## Computed density, shear modulus and transverse speed of sound of selected crystals that contain tantalum

The density, shear modulus and transverse speed of sound of 15 crystals that contain tantalum were computed with UPET 0.3.1, using PET-MAD-S 1.6, and are shown in the following table.

| crystal | density (g/cm³) | shear modulus (GPa) | transverse speed of sound (km/s) |
|---|---|---|---|
| TaNb2VN4 (P3m1) | 9.52 | 219 | 4.8 |
| TaV3B4 (Cm) | 8.13 | 215 | 5.1 |
| TaC (NiAs type) | 13.65 | 186 | 3.7 |
| TaNb2CN2 (P3m1) | 10.13 | 185 | 4.3 |
| Ta3NbC4 (I4/mmm) | 12.73 | 139 | 3.3 |
| Ta3WC2 (P-3m1) | 15.46 | 128 | 2.9 |
| Ta4CN2 (I4/mmm) | 15.08 | 108 | 2.7 |
| Zr3Ta5Si8 (Pm) | 9.18 | 107 | 3.4 |
| TiTaVWC2 (Pm) | 10.85 | 106 | 3.1 |
| ZrHfTa2Si2 (Fmm2) | 11.00 | 92 | 2.9 |
| TaNbAs2 (Imm2) | 10.07 | 91 | 3.0 |
| TaNbC2 (Imm2) | 10.62 | 90 | 2.9 |
| Ta3Mo5 (Pmmm) | 12.87 | 82 | 2.5 |
| HfTaSiC (R3m) | 11.39 | 78 | 2.6 |
| Ta3Mo (Fm-3m) | 15.24 | 55 | 1.9 |

As a rule, the shear modulus is higher where the transverse speed of sound is higher, though the rule is not strict. One exception is TaNbAs2. Its transverse speed of sound is higher than that of Ta4CN2 (3.0 km/s against 2.7 km/s), and still its shear modulus, at 91 GPa, is lower than that of Ta4CN2, at 108 GPa. Likewise, TiTaVWC2 does not follow the tendency when set beside Ta3WC2. Although TiTaVWC2 has a higher transverse speed of sound than Ta3WC2 (3.1 km/s and 2.9 km/s), its shear modulus is lower, at 106 GPa against 128 GPa for Ta3WC2. A word of caution: some of the crystals listed here exist only on paper, and calculations of this kind do not show whether all of them can be made.